# Lattice parameter c, mean nearest-neighbour distance and density of states near the Fermi level computed for crystals of space group P-4m2

We calculated the lattice parameter c, mean nearest-neighbour distance and density of states near the Fermi level of 8 crystals of space group P-4m2 with mBEEF, using VASP, and the results are collected in the following table.

```
crystal        c (Å)  mean nearest-neighbour distance (Å)  DOS within 0.2 eV of the Fermi level (states/eV per atom)
TiAl2W5        4.885                                2.535                                                        0.5
Al2W5Mo        4.907                                2.533                                                        0.4
NbAl2W5        4.937                                2.546                                                        0.3
TaAl2W5        4.946                                2.547                                                        0.3
Al2TeC         5.632                                2.180                                                        0.2
Ge3Sn          5.918                                2.541                                                        0.0
Ti2MnAl2FePd2  5.997                                2.600                                                        0.2
Ge3Pb          6.062                                2.567                                                        0.1
```

In general, a higher density of states near the Fermi level is accompanied by a smaller lattice parameter c. An exception is Ti2MnAl2FePd2: its density of states near the Fermi level (0.2 states/eV per atom) is higher than that of Ge3Sn (0.0 states/eV per atom), yet its lattice parameter c (5.997 Å) is larger than that of Ge3Sn (5.918 Å).